This update covers 7 films that contain barium, with the work function and density of states near the Fermi level of each calculated with PBEsol in the unnamed plane-wave code.

```
crystal,crystal structure,film,work function (eV),DOS within 0.2 eV of the Fermi level (states/eV per atom)
Rb4K11Ba6Sb9(100),–,"9 Å, Rb at the surface",2.411,0.25
BaPdAs(11-20),–,"9 Å, Pd at the surface",3.331,0.77
BaHfAs2(11-20),R-3m,10.0 Å,3.492,0.31
BaPt4Si4(001),I4/m,6.9 Å,4.233,0.43
BaCo2Ge2(100),I4/mmm,7.9 Å,3.136,0.83
BaAg2Ge2(100),I4/mmm,9.1 Å,3.740,0.43
BaCo2As2(101),I4/mmm,11.0 Å,4.088,0.82
```

The density of states near the Fermi level ranges from 0.25 states/eV per atom for Rb4K11Ba6Sb9(100) up to 0.83 states/eV per atom for BaCo2Ge2(100). Across these crystals, the density of states near the Fermi level does not follow the work function in any obvious direction.